Point defects in crystals that contain silicon compared by distance to the site's neighbours, maximum gap near the Fermi level and change in volume per atom

The table lists the distance to the site's neighbours, maximum gap near the Fermi level and change in volume per atom of 19 point defects in crystals that contain silicon. All values were calculated with r2SCAN+D3(BJ)-ATM in the unnamed plane-wave code.

| crystal | crystal structure | defect | mean distance to neighbours (Å) | max. gap near the Fermi level (eV) | change in volume (%) |
|---|---|---|---|---|---|
| Sr3SiO | Imma | Sb-doped, cell of 40 atoms | 3.6257 | 0.352 | 0.4 |
| Ca3SiO | Imma | Bi-doped, cell of 40 atoms | 3.3993 | 0.272 | 0.8 |
| Ag2HgSiTe2Se2 | C2 | Cu-doped, cell of 32 atoms | 2.5466 | 0.492 | −1.8 |
| SrSiO3 | cubic perovskite | Y-doped, cell of 40 atoms | 2.5351 | 3.719 | 1.7 |
| CdSiAs2 | I-42d | Ga-doped, cell of 40 atoms | 2.5312 | 0.951 | −0.2 |
| MgSiP2 | I-42d | Ag-doped, cell of 40 atoms | 2.4986 | 1.123 | −0.5 |
| ZnCu2SiSe4 | I-4 | Al-doped, cell of 32 atoms | 2.4143 | 0.995 | 1.1 |
| CdSiP2 | I-42d | 10% Zn | 2.4088 | 1.584 | −1.1 |
| ZnCu2SiS4 | Pmn2_1 | Se-doped, cell of 32 atoms | 2.3734 | 1.767 | 1.0 |
| ZnCu2SiTe4 | I-42m | S-doped, cell of 32 atoms | 2.3133 | 0.514 | −2.3 |
| SiS2 | P2_1/c | Ga-doped, cell of 36 atoms | 2.2747 | 3.279 | 0.1 |
| ZrSiO4 | I4_1/a | S-doped, cell of 24 atoms | 2.1587 | 3.353 | 5.0 |
| InSiTe3 | P-31m | S-doped, cell of 30 atoms | 2.1364 | 0.666 | −1.4 |
| SiN2 | Pa-3 | Na-doped, cell of 48 atoms | 2.1170 | 5.151 | 2.6 |
| ZnSiO3 | R-3 | 12.5% Sn | 2.0247 | 4.184 | 3.6 |
| Mg2SiO4 | P-3m1 | 25% In | 2.0233 | 4.282 | 4.0 |
| MgCu2SiS4 | Pmn2_1 | B-doped, cell of 32 atoms | 1.9446 | 2.471 | −2.3 |
| SiC | zinc blende | P-doped, cell of 54 atoms | 1.8228 | 1.662 | −0.5 |
| Ba3SiO5 | I4/mcm | Ge-doped, cell of 72 atoms | 1.7541 | 3.970 | 0.5 |

The distance to the site's neighbours largely runs against the maximum gap near the Fermi level. Crystals with a larger maximum gap near the Fermi level mostly show a smaller distance to the site's neighbours. An exception is Y-doped SrSiO3. Its maximum gap near the Fermi level of 3.719 eV is larger than the 0.666 eV of S-doped InSiTe3. Its distance to the site's neighbours of 2.5351 Å is larger than the 2.1364 Å of S-doped InSiTe3. For distance to the site's neighbours, Sb-doped Sr3SiO stands at the top with 3.6257 Å. Ge-doped Ba3SiO5 stands at the bottom with 1.7541 Å.